## Computed mean nearest-neighbour distance, Poisson's ratio, formation energy and longitudinal speed of sound: crystals that contain gallium

Each row of the table below is one of 6 crystals that contain gallium. The columns give the mean nearest-neighbour distance, Poisson's ratio, formation energy and longitudinal speed of sound, which we calculated with SevenNet-l3i5 in SevenNet 0.13.0.

```
crystal,mean nearest-neighbour distance (Å),Poisson's ratio,formation energy (eV/atom),longitudinal speed of sound (km/s)
Ca3Al2GaSb (Imm2),2.87,0.2992,-0.494,4.409
GaInSb2 (R3m),2.75,0.3034,-0.113,3.106
Y6GaInN8 (C2/m),2.38,0.3004,-1.240,6.695
Ga7As5N2 (R3m),2.25,0.3409,-0.144,4.302
Al2GaInSbN3 (P1),2.00,0.3230,-0.285,4.317
Sc2AlGaN4 (Pm),1.97,0.3395,-1.266,7.468
```

When we sorted the crystals by formation energy and then by longitudinal speed of sound, the second order was exactly the reverse of the first, with no exception.